The following table covers 10 films with (0001) faces that contain iridium. The density of states near the Fermi level and work function given there were calculated in Quantum ESPRESSO with PBE.

```
crystal          crystal structure                     film  DOS within 0.2 eV of the Fermi level (states/eV per atom)  work function (eV)
ZnIr2Si2(0001)               P-3m1                   11.0 Å                                                      0.303               5.048
Cu2Ir(0001)                      –  13 Å, Ir at the surface                                                      0.759               5.715
Mn3Al3Ir2(0001)                  –   8 Å, Al at the surface                                                      0.965               4.640
Mg3Mn3Ir2(0001)                  –   8 Å, Mg at the surface                                                      1.012               4.153
Ir2Ru3(0001)                     –  11 Å, Ir at the surface                                                      1.103               5.417
Mn3Ir(0001)                      –   8 Å, Mn at the surface                                                      1.224               4.972
NiIr2(0001)                      –  13 Å, Ir at the surface                                                      1.435               5.522
NiRhIr(0001)                     –  13 Å, Rh at the surface                                                      1.458               5.200
NiPdIr(0001)                     –  13 Å, Pd at the surface                                                      1.467               5.096
PtRhIr(0001)                     –  14 Å, Ir at the surface                                                      1.669               5.502
```

There is no evident connection between the density of states near the Fermi level and the work function among these crystals. The mean work function is 4.588 eV for the 3 crystals that contain manganese, against 5.357 eV for the rest. At 5.715 eV, the work function of Cu2Ir(0001) is the largest in the table. That of Mg3Mn3Ir2(0001), at 4.153 eV, is the smallest.